Below are 10 crystals of two elements. Their densities of states near the Fermi level were calculated using revPBE as implemented in Elk 10.4.9. The crystal structures had been relaxed beforehand with PBE. The mean atomic mass column is derived from the formula and is not a result of the runs.

```
crystal  structure  mean atomic mass (u)  DOS within 0.2 eV of the Fermi level (states/eV per atom)
TiB2        P6/mmm                    23                                                      0.130
Ti4O5         I4/m                    30                                                      0.450
ZrB2        P6/mmm                    38                                                      0.099
TiCu       WC type                    56                                                      1.173
NbP      NiAs type                    62                                                      0.425
InN      rock salt                    64                                                      0.015
GeSn         I-4m2                    96                                                      0.454
YSb      rock salt                   105                                                      0.141
Ga3Pt2       P-3m1                   120                                                      0.233
In3Pt2       P-3m1                   147                                                      0.243
```

The density of states near the Fermi level ranges from 0.015 states/eV per atom for InN to 1.173 states/eV per atom for TiCu. The values give no clear sign that mean atomic mass and density of states near the Fermi level are connected in this set.